## Lattice parameter a and band gap for a set of crystals of space group I4/mcm that contain fluorine

For 12 crystals of space group I4/mcm that contain fluorine, lattice parameter a and band gap were computed at the PBEsol level using Quantum ESPRESSO and are summarized in the table.

```
crystal   a (Å)  band gap (eV)
AlTlF4   5.0955          4.123
CaMnF4   5.3440          2.435
CaCuF4   5.3828          0.831
CaPdF4   5.5295          0.998
CrAgF3   5.6025          0.000
NaAuF4   5.6525          2.120
KCrF3    5.8284          0.000
CsHF2    6.1111          6.585
KBrF4    6.1820          3.194
CsAgF3   6.2745          0.000
KIF4     6.3152          2.869
K3SeO4F  7.2545          4.084
```

Despite similar band gap (4.123 eV for AlTlF4, 4.084 eV for K3SeO4F), the lattice parameter a differs markedly: 5.0955 Å against 7.2545 Å. No correlation between band gap and lattice parameter a can be identified from these values.